Below are 10 point defects in crystals that contain hydrogen with their substitution energy and gap between filled and empty levels. Every value comes from a PBEsol calculation in the unnamed code.

\begin{tabular}{lrrrr}
\hline
crystal & crystal structure & defect & substitution energy (eV) & gap between filled and empty levels (eV) \\
\hline
ZnH2O2 & – & Ni-doped, sheet, cell of 45 atoms & 1.6 & 1.166 \\
AlHO2 & Pa-3 & N-doped, cell of 32 atoms & 5.4 & 0.839 \\
MnNiHO3 & Cmc2\_1 & Al-doped, cell of 24 atoms & -3.1 & 0.751 \\
CsHClF & Ima2 & S-doped, cell of 32 atoms & 3.2 & 0.618 \\
MnHO2 & P2\_1/c & N-doped, cell of 32 atoms & 2.7 & 0.092 \\
KCuH3 & I4/mcm & Y-doped, cell of 40 atoms & -2.5 & 0.000 \\
Zn2PHO5 & P-1 & Al-doped, cell of 36 atoms & -1.1 & 0.000 \\
LiHS & Ama2 & Zn-doped, cell of 48 atoms & 3.1 & 0.000 \\
ZnH4SeN2 & P2\_1 & In-doped, cell of 32 atoms & 1.5 & 0.000 \\
PH4F & P6\_3mc & S-doped, cell of 36 atoms & 4.8 & 0.000 \\
\hline
\end{tabular}

For these crystals, the gap between filled and empty levels and the substitution energy appear unrelated. Neutral defects only. The reference for exchanged atoms is the pure elements.